A comparison of crystals of three elements by band gaps

I used Quantum ESPRESSO with revPBE to calculate the band gaps for 10 crystals of three elements. The table gives the values I obtained. The crystal structures used here had already been relaxed with PBE. The mean atomic mass in the table is not a result of my calculations. It follows directly from the formula of each crystal.

```
crystal   structure  band gap (eV)  mean atomic mass (u)
SnSiO4           C2            3.0                  35.1
CsCuCl2        Cmcm            2.0                  66.8
K2NiF6        Fm-3m            1.5                  27.9
SnPbO3       P4/mbm            1.5                  74.8
HgPbS2          R3m            0.5                 118.0
WTeO6          P4mm            0.4                  50.9
ZrFePd         Imma            0.0                  84.5
Al3NiRu2      P-3m1            0.0                  57.0
Al2PN           R3m            0.0                  24.7
NbWO4        Pmn2_1            0.0                  56.8
```

I could not find any clear relation between the mean atomic mass and the band gap in this table.